### Results for crystals that contain cadmium: shear modulus, elastic constant C13 and mean nearest-neighbour distance

Calculated values of shear modulus, elastic constant C13 and mean nearest-neighbour distance are reported here for 16 crystals that contain cadmium. All calculations used SevenNet-l3i5 as implemented in SevenNet.

| crystal | structure | shear modulus (GPa) | C13 (GPa) | mean nearest-neighbour distance (Å) |
|---|---|---|---|---|
| MgZnCdTe3 | P3m1 | 14 | 22.9 | 2.764 |
| CaCdGeP2 | P6_3mc | 14 | 26.3 | 2.615 |
| AlCdSbSe | R3m | 16 | 28.1 | 2.586 |
| CdSe | wurtzite | 13 | 31.8 | 2.688 |
| Cd6TeS5 | P3m1 | 15 | 35.7 | 2.585 |
| MnCd2SeS2 | P3m1 | 13 | 38.5 | 2.545 |
| Sr2Cd5Ag5 | P-6m2 | 14 | 40.7 | 2.985 |
| MgCd2Se2S | I-4m2 | 17 | 40.8 | 2.591 |
| Zn5Cd3S8 | P3m1 | 21 | 42.1 | 2.413 |
| Cd2AuPtGe2 | R-3m | 7 | 45.3 | 2.709 |
| Sr2Cd5Co5 | P-6m2 | 22 | 46.2 | 2.703 |
| In2CdGeO6 | P-6m2 | 31 | 71.4 | 2.016 |
| Mg2Zn2CdO5 | R3m | 34 | 77.1 | 2.012 |
| CdGeN2 | P3m1 | 46 | 86.3 | 1.947 |
| ZnCdCuO3 | P3m1 | 18 | 94.2 | 2.022 |
| ZnCdSn2O4 | P4/mmm | 29 | 105.8 | 2.413 |

Sr2Cd5Ag5 has the largest mean nearest-neighbour distance, at 2.985 Å. CdGeN2 has the smallest, at 1.947 Å. The data show a tendency for mean nearest-neighbour distance to decrease as shear modulus increases: entries with a higher shear modulus mostly have a smaller mean nearest-neighbour distance. Sr2Cd5Co5 and MnCd2SeS2 do not follow this tendency. Sr2Cd5Co5 has the higher shear modulus (22 GPa against 13 GPa), but its mean nearest-neighbour distance is larger (2.703 Å against 2.545 Å).